## Crystals of space group Amm2 that contain oxygen: volumes per atom

For 12 crystals of space group Amm2 that contain oxygen, the table gives the volumes per atom as calculated with PBE+D3(BJ). The calculations were run in VASP. The mean atomic mass in the table is not a result of the calculations. It follows directly from the formula.

| crystal | mean atomic mass (u) | volume per atom (Å³) |
|---|---|---|
| CdSn3O4 | 67 | 17.198 |
| CdSnO2 | 66 | 16.707 |
| Zn5CdO6 | 45 | 14.357 |
| ZnCd2SnO4 | 59 | 13.869 |
| ZrGePb2O6 | 67 | 13.772 |
| MgSnO2 | 44 | 13.582 |
| MgGeO2 | 32 | 11.576 |
| CuAuO4 | 54 | 11.241 |
| MgZnGe4O10 | 34 | 11.048 |
| Cu3AuO8 | 43 | 10.981 |
| CdNiO4 | 39 | 10.795 |
| Cu3AgO8 | 36 | 10.625 |

- Looking down the columns, the crystals with the higher mean atomic mass usually also have the larger volume per atom.
- This does not hold for Cu3AuO8 and MgGeO2. Although Cu3AuO8 has a higher mean atomic mass, 43 u against 32 u, its volume per atom of 10.981 Å³ is smaller than the 11.576 Å³ of MgGeO2.
- The same happens with ZrGePb2O6 and Zn5CdO6. Although ZrGePb2O6 has a higher mean atomic mass than Zn5CdO6 (67 u versus 45 u), it has a volume per atom of 13.772 Å³, which is smaller than the 14.357 Å³ found for Zn5CdO6.